### Crystals that contain selenium: maximum atomic spin moment and band gap

Below are the maximum atomic spin moment and band gap of 9 crystals that contain selenium. They come from LDA calculations in CP2K. Before these calculations, all structures had been relaxed with PBEsol. The mean atomic mass follows directly from the composition. It is not computed.

| crystal | structure | max. spin moment of an atom (μB) | band gap (eV) | mean atomic mass (u) |
|---|---|---|---|---|
| Mg2MnSe3 | Immm | 4.576 | 0.7 | 56.74 |
| NaCrSe2 | R-3m | 3.315 | 0.6 | 58.23 |
| Mn2SeSO8 | Amm2 | 4.769 | 0.5 | 29.07 |
| CrAgSeS | R3m | 3.182 | 0.4 | 67.72 |
| MnCd2Te2Se | Imm2 | 4.681 | 0.3 | 102.32 |
| MnSe2 | Pa-3 | 1.346 | 0.0 | 70.96 |
| TiCr3Se6 | R3 | 2.881 | 0.0 | 67.77 |
| FeCuSe2 | R-3m | 2.824 | 0.0 | 69.33 |
| Cr4InAgSe8 | F-43m | 3.269 | 0.0 | 75.89 |

The mean atomic mass of CrAgSeS (67.72 u) is close to that of TiCr3Se6 (67.77 u). The band gap, however, is 0.4 eV for CrAgSeS and 0.0 eV for TiCr3Se6. In most cases, a higher mean atomic mass goes with a smaller band gap. An exception is MnCd2Te2Se. Its mean atomic mass of 102.32 u is higher than the 67.77 u of TiCr3Se6. Its band gap of 0.3 eV is larger than the 0.0 eV of TiCr3Se6.